We ran r2SCAN calculations in VASP for 6 lead vacancies in crystals that contain oxygen. The table gives the resulting maximum gap near the Fermi level, maximum shift of a host atom and outward shift of the neighbours for each of them.

| crystal | crystal structure | defect | max. gap near the Fermi level (eV) | max. shift of a host atom (Å) | mean outward shift of neighbours (Å) |
|---|---|---|---|---|---|
| BaPbO3 | Imma | Pb vacancy, cell of 29 atoms | 0.360 | 0.33 | 0.114 |
| ZrTi2Pb3O9 | Pm | Pb vacancy (6-fold site), cell of 29 atoms | 1.373 | 0.68 | 0.260 |
| NbAlPb2O6 | Pmm2 | Pb vacancy, cell of 29 atoms | 1.536 | 0.75 | 0.049 |
| WMoPb2O8 | I-4 | Pb vacancy (site 2 of 2), cell of 23 atoms | 1.734 | 0.82 | 0.256 |
| PbHBrO | Pnma | Pb vacancy, cell of 31 atoms | 3.203 | 0.98 | 0.247 |
| Ca2PbO4 | Pbam | Pb vacancy, cell of 27 atoms | 1.002 | 0.33 | 0.262 |

Crystals with a larger maximum gap near the Fermi level mostly have a larger maximum shift of a host atom as well. The Pb vacancy in PbHBrO has the largest maximum gap near the Fermi level of all entries (3.203 eV), while the Pb vacancy in BaPbO3 has the smallest (0.360 eV).